Point defects in crystals that contain oxygen: change in volume per atom and distance to the site's neighbours

This table gives the change in volume per atom and distance to the site's neighbours of 11 point defects in crystals that contain oxygen. The figures were calculated, using CHGNet 0.3.0+D3(BJ) within the chgnet package.

| crystal | crystal structure | defect | change in volume (%) | mean distance to neighbours (Å) |
|---|---|---|---|---|
| MgZnO2 | P3m1 | N-doped, cell of 32 atoms | 0.6 | 2.009 |
| Na2CaOF2 | P4/mmm | La-doped, +1% biaxial strain in the (001) plane, cell of 24 atoms | 2.3 | 2.378 |
| HfTiO4 | C2/m | 25% Bi | 5.5 | 2.239 |
| Sr3Ti2O7 | I4/mmm | Sc-doped, cell of 48 atoms | 1.4 | 2.059 |
| ZrHfTiGeO8 | Pm | 6.25% N | 0.5 | 2.012 |
| KNbO3 | Pm | Hf-doped, +2.25% biaxial strain in the (001) plane, cell of 30 atoms | 0.6 | 2.081 |
| Ca3MnO4 | C2/m | 8.33% Sc, +0.5% biaxial strain in the (010) plane | -0.6 | 2.196 |
| Li2TaNbO6 | R-3 | Hf-doped, cell of 40 atoms | 0.8 | 2.065 |
| MgVO3 | Cmcm | Bi-doped, cell of 40 atoms | -2.4 | 2.132 |
| SiO2 | P6_322 | 25% Sb | 10.9 | 1.974 |
| BaSi6N8O | Imm2 | Al-doped, cell of 32 atoms | 1.5 | 1.800 |

For the distance to the site's neighbours, the extremes are La-doped Na2CaOF2 (2.378 Å) and Al-doped BaSi6N8O (1.800 Å), the former being the largest and the latter the smallest. In this table there is no clear relation between the change in volume per atom and the distance to the site's neighbours.